Band gap and mean nearest-neighbour distance of sheets that contain tin

Using VASP with LDA, we computed the band gap and mean nearest-neighbour distance of 10 sheets that contain tin. The table summarizes the results.

| crystal | form | band gap (eV) | mean nearest-neighbour distance (Å) |
|---|---|---|---|
| SnTe | single layer | 0.48 | 2.88 |
| SnTeSe | single layer | 0.00 | 2.78 |
| TiTaSnTe6 | single layer | 0.00 | 2.75 |
| SnSe2 | 2 layers | 0.58 | 2.70 |
| Sn8TeSe4S3 | single layer | 0.63 | 2.65 |
| Sn4SeS7 | single layer | 1.27 | 2.57 |
| SnS2 | 3 layers | 1.35 | 2.56 |
| HfSnSeS3 | single layer | 0.00 | 2.54 |
| NbSnS4 | single layer | 0.00 | 2.48 |
| TaSnS4 | single layer | 0.00 | 2.47 |

For these crystals, knowing the mean nearest-neighbour distance says little about the band gap.